### Calculated formation energy, electronic permittivity, minimum optical phonon frequency and volume per atom for crystals of space group I4mm

The table below lists the formation energy, electronic permittivity, minimum optical phonon frequency and volume per atom of 15 crystals of space group I4mm, calculated with PBE in VASP.

```
crystal,formation energy (eV/atom),electronic relative permittivity,min. optical phonon at Γ (cm⁻¹),volume per atom (Å³)
ScBiTeO2,-1.79,13.27,39.3,18.669
ScBiSeO2,-1.89,10.57,23.7,17.079
ScBiSO2,-1.88,9.32,-47.5,16.171
SrTi2PbO6,-2.74,6.28,74.9,12.855
BaSrTi2O6,-3.12,5.89,-97.4,12.909
YGaPbO4,-2.12,5.87,-68.8,13.726
BaTi2PbO6,-2.72,5.65,84.6,14.229
SrCaTi2O6,-3.14,5.57,-118.5,12.276
CaTi2PbO6,-2.73,5.54,-51.4,13.415
Sr2CaTi2O7,-3.11,5.46,-75.8,12.909
MgTi2PbO6,-2.56,4.99,-52.1,13.741
SrYGaO4,-2.67,4.40,-84.2,12.908
SrMgTi2O6,-2.96,4.30,-67.8,13.469
YMgGaO4,-2.43,4.26,-204.3,11.731
KLi2AuO2,-1.27,3.76,-43.0,14.914
```

The lowest minimum optical phonon frequency belongs to YMgGaO4, at -204.3 cm⁻¹. The highest belongs to BaTi2PbO6, at 84.6 cm⁻¹. There is a general tendency for the volume per atom and the minimum optical phonon frequency to rise together, though not in every case. YGaPbO4 and SrTi2PbO6 go against this. The volume per atom of YGaPbO4 is larger (13.726 Å³ against 12.855 Å³), but its minimum optical phonon frequency is lower than that of SrTi2PbO6 (-68.8 cm⁻¹ against 74.9 cm⁻¹). The volume per atom is almost the same for SrTi2PbO6 and BaSrTi2O6, 12.855 Å³ and 12.909 Å³, while the minimum optical phonon frequency differs clearly, 74.9 cm⁻¹ against -97.4 cm⁻¹. The minimum optical phonon frequency rises steadily along the series MgTi2PbO6 -52.1 cm⁻¹, CaTi2PbO6 -51.4 cm⁻¹, SrTi2PbO6 74.9 cm⁻¹, BaTi2PbO6 84.6 cm⁻¹, in which one element descends its group of the periodic table. On average, the minimum optical phonon frequency is -119.1 cm⁻¹ for the 3 crystals that contain gallium and -27.6 cm⁻¹ for the remaining ones.

You will see some negative values among the phonon frequencies. These are how imaginary frequencies are written here, and an imaginary frequency tells us the structure is not stable as given.